The table lists the electron affinity, ionisation energy and minimum direct gap of 12 single layers that contain sulfur, calculated with PBEsol in CP2K 2026.2.

```
crystal     electron affinity (eV)  ionisation energy (eV)  minimum direct gap (eV)
Hf4TiSnS12                     6.0                   6.470                     0.44
Hf2TiSnS8                      5.9                   6.403                     0.64
ZrHf2Se3S3                     5.4                   5.915                     0.66
ZrHf4SnS12                     5.9                   6.604                     0.69
HfTeS                          5.3                   5.354                     0.71
ZrHfSeS3                       5.4                   6.049                     0.72
Sc2Ge2S5                       5.2                   6.122                     0.91
ZrHf2SnS8                      5.7                   6.617                     1.20
Zr3Se4S2                       5.4                   5.891                     1.21
Bi6Te6Se2S                     4.4                   5.281                     1.27
TaReSe2S2                      4.1                   5.377                     1.42
VReS4                          4.3                   5.569                     1.45
```

Crystals with a larger electron affinity mostly have a smaller minimum direct gap. The tendency fails for ZrHf2SnS8 and HfTeS. Although ZrHf2SnS8 has the larger electron affinity, 5.7 eV against 5.3 eV, its minimum direct gap of 1.20 eV is larger than the 0.71 eV of HfTeS.